For 11 sulfur-doped crystals that contain selenium, the substitution energy, change in volume per atom and distance to the site's neighbours were calculated with PET-MAD-S 1.6 using UPET. The results are tabulated below.

| crystal | crystal structure | defect | substitution energy (eV) | change in volume (%) | mean distance to neighbours (Å) |
|---|---|---|---|---|---|
| PdTeSe | P3m1 | S-doped, cell of 27 atoms | 0.15 | −0.7 | 2.4821 |
| Cu3PSe4 | Pmn2_1 | S-doped, cell of 32 atoms | −0.26 | −1.1 | 2.2505 |
| K3BaSe2Cl | P4/mmm | S-doped, cell of 28 atoms | 1.80 | −0.1 | 3.1138 |
| PbSe | rock salt | S-doped, cell of 32 atoms | 0.00 | −0.6 | 3.0345 |
| PtTeSe | P3m1 | S-doped, cell of 27 atoms | 0.09 | −0.6 | 2.4853 |
| OsSe2 | Pa-3 | S-doped, cell of 24 atoms | −0.19 | −1.0 | 2.4461 |
| Se | Pbam | S-doped, cell of 32 atoms | 0.39 | −0.5 | 2.1911 |
| Cu3SbSe4 | I-42m | S-doped, cell of 32 atoms | −0.20 | −1.0 | 2.3256 |
| MgHgSe2 | P-4m2 | S-doped, cell of 32 atoms | −0.15 | −0.9 | 2.5359 |
| Cu3AsSe4 | I-42m | S-doped, cell of 32 atoms | −0.19 | −1.0 | 2.2801 |
| Zn2TeSe | P2 | S-doped, cell of 24 atoms | −0.73 | −3.0 | 2.4207 |

The substitution energy was highest for S-doped K3BaSe2Cl, with 1.80 eV, and lowest for S-doped Zn2TeSe, with −0.73 eV. Crystals with a higher substitution energy mostly had a larger change in volume per atom as well. An exception appeared between S-doped PdTeSe and S-doped PbSe. The substitution energy was 0.15 eV for S-doped PdTeSe and 0.00 eV for S-doped PbSe, but the change in volume per atom was −0.7 % and −0.6 %, so the change in volume per atom of S-doped PdTeSe was smaller.

Defect energies were given for neutral defects, with atoms exchanged against the pure elements.